**Computed work function, surface energy and density of states near the Fermi level for films that contain indium**

Collected here are the work function, surface energy and density of states near the Fermi level of 9 films that contain indium. None of the values is taken from experiment, since each was obtained in a PBE calculation with Quantum ESPRESSO.

| crystal | crystal structure | film | work function (eV) | surface energy (J/m²) | DOS within 0.2 eV of the Fermi level (states/eV per atom) |
|---|---|---|---|---|---|
| InAg3(111) | Cu3Au type | 7.3 Å | 4.377 | 0.612 | 0.46 |
| InSn(110) | P4/mmm | 7.0 Å | 3.975 | 0.378 | 0.47 |
| InP(001) | rock salt | 16.4 Å | 4.632 | 0.389 | 0.61 |
| InCuAuSb(11-20) | P3m1 | 8.6 Å | 4.465 | 0.664 | 0.54 |
| TiNbInC(11-20) | P-6m2 | 7.9 Å | 3.595 | 2.152 | 0.56 |
| LiInO(110) | P4/mmm | 4.3 Å | 3.738 | 0.440 | 0.21 |
| InCd3(10-10) | R-3m | 3.9 Å | 3.833 | 0.417 | 0.59 |
| Al3In(100) | I4/mmm | 10.5 Å | 4.243 | 0.610 | 0.47 |
| MgIn(110) | P4/mmm | 9.3 Å | 3.900 | 0.527 | 0.46 |

At the upper end of the density of states near the Fermi level values stands InP(001) with 0.61 states/eV per atom, and at the lower end stands LiInO(110) with 0.21 states/eV per atom. Comparing the work function with the density of states near the Fermi level, we find no consistent pattern in these data.